The table below holds the Fermi velocity and density of states near the Fermi level of 9 crystals of space group Immm, obtained from PBEsol calculations performed in VASP.

```
crystal	mean Fermi velocity (×10⁵ m/s)	DOS within 0.2 eV of the Fermi level (states/eV per atom)
In2Cu	11.73	0.311
In3Ni	8.67	0.446
LiSi	6.66	0.187
TiVSi2	4.11	0.636
CoIr2	4.03	1.132
Fe3Pd	3.29	0.819
Fe2Ni	3.10	0.829
VCu2	2.57	0.760
AlCo2Rh	2.40	1.024
```

Among these crystals, the density of states near the Fermi level of CoIr2 is highest, at 1.132 states/eV per atom. That of LiSi is lowest, at 0.187 states/eV per atom. A higher density of states near the Fermi level mostly goes with a lower Fermi velocity. Compared with VCu2, CoIr2 has a higher density of states near the Fermi level, 1.132 states/eV per atom against 0.760 states/eV per atom, and nevertheless a higher Fermi velocity, 4.03 ×10⁵ m/s against 2.57 ×10⁵ m/s.